Here are calculated values for 8 crystals of four elements, covering elastic constant C12 and formation energy, obtained with rVV10 using the unnamed plane-wave code. Unlike the other columns, the mean atomic mass is simply worked out from the formula.

| crystal | C12 (GPa) | mean atomic mass (u) | formation energy (eV/atom) |
|---|---|---|---|
| Bi5SbTe3Se3 (P3m1) | 22 | 148.9 | −0.26 |
| Bi5AsTe3Se3 (P3m1) | 23 | 145.0 | −0.26 |
| Bi5PTe3Se3 (P3m1) | 24 | 141.3 | −0.23 |
| GeBiSbTe4 (R-3m) | 18 | 130.5 | −0.15 |
| Ga2GeBi2Te7 (P-3m1) | 40 | 126.9 | −0.15 |
| Cr2SiGeTe6 (R3) | 24 | 97.0 | −0.11 |
| GeSnSeS3 (P3m1) | 38 | 61.1 | −0.32 |
| ZnGe2SnO5 (P3m1) | 106 | 45.5 | −1.26 |

There is a general tendency for the mean atomic mass to be lower where the elastic constant C12 is higher, with some exceptions. This does not hold for Bi5AsTe3Se3 and GeBiSbTe4: the elastic constant C12 of Bi5AsTe3Se3 is higher (23 GPa compared with 18 GPa), but its mean atomic mass is higher, 145.0 u against 130.5 u. Looking at the elastic constant C12, the extremes are ZnGe2SnO5 at 106 GPa and GeBiSbTe4 at 18 GPa. The 5 crystals that contain bismuth have a mean elastic constant C12 of 25 GPa, against 56 GPa for the rest. For Bi5PTe3Se3 24 GPa, Bi5AsTe3Se3 23 GPa, Bi5SbTe3Se3 22 GPa the elastic constant C12 goes down with each step down the group.